**Computed values of minimum direct gap, ionisation energy and electron affinity for films that contain nitrogen**

The table lists the minimum direct gap, ionisation energy and electron affinity of 9 films that contain nitrogen, as calculated with PBE in GPAW 26.7.0. The structures entering these calculations were taken from an earlier relaxation with r2SCAN.

```
crystal        crystal structure    film  minimum direct gap (eV)  ionisation energy (eV)  electron affinity (eV)
SiGeSnN4(010)             P2_1/m   4.7 Å                      0.2                    5.66                     5.5
Sn3N4(0001)               P6_3/m   6.9 Å                      0.2                    5.05                     4.8
InN(10-10)              wurtzite   6.2 Å                      0.7                    5.19                     4.5
InAlN2(010)               Pna2_1  10.0 Å                      1.3                    5.45                     4.2
GaN(110)             zinc blende   9.5 Å                      1.7                    5.74                     4.1
BN(110)              zinc blende   5.1 Å                      3.3                    6.28                     3.8
AlGa2N3(100)                Imm2   6.3 Å                      2.1                    5.72                     3.8
ScN(110)             zinc blende   6.8 Å                      1.7                    3.60                     2.1
NaCNO(11-20)                 R3m   6.9 Å                      4.7                    6.20                     1.5
```

On the whole, a larger electron affinity goes together with a smaller minimum direct gap in this table. The tendency does not hold for every pair. For BN(110), the electron affinity is larger than for ScN(110) (3.8 eV and 2.1 eV), but the minimum direct gap is larger (3.3 eV and 1.7 eV).